**Values of ionisation energy, electron affinity and band gap for films with (001) faces**

With HSE06@PBE in GPAW, the ionisation energy, electron affinity and band gap were calculated for 9 films with (001) faces, and the table collects the results. The geometries come from an earlier relaxation with PBEsol.

```
crystal      crystal structure    film  ionisation energy (eV)  electron affinity (eV)  band gap (eV)
RbF(001)             rock salt  11.2 Å                    7.44                   0.667            6.8
CaSeO4(001)             I4_1/a   8.7 Å                    8.97                   3.400            5.6
NbAlO4(001)               C2/m  18.5 Å                    8.14                   2.862            5.3
SiO2(001)               rutile   9.4 Å                    8.12                   3.635            4.5
MgS(001)             rock salt  10.4 Å                    6.24                   2.224            4.0
ZrNF(001)               P2_1/c  10.6 Å                    3.68                   1.223            2.5
ZnP2(001)             P4_12_12  18.4 Å                    5.46                   3.336            2.1
InS(001)                  Pnnm   7.9 Å                    5.92                   4.002            1.9
Ga2AsP(001)               C2/m   6.7 Å                    5.34                   4.183            1.2
```

The ionisation energy and the band gap tend to increase together across the table. The tendency does not hold for NbAlO4(001) and RbF(001): the ionisation energy of NbAlO4(001) is higher (8.14 eV against 7.44 eV), but its band gap, 5.3 eV, is smaller than that of RbF(001), 6.8 eV. InS(001) likewise departs from the trend. With a higher ionisation energy than ZrNF(001) (5.92 eV against 3.68 eV), it has a band gap that is smaller, 1.9 eV against 2.5 eV. Of the crystals listed, CaSeO4(001) has the highest ionisation energy, at 8.97 eV, and ZrNF(001) the lowest ionisation energy, at 3.68 eV.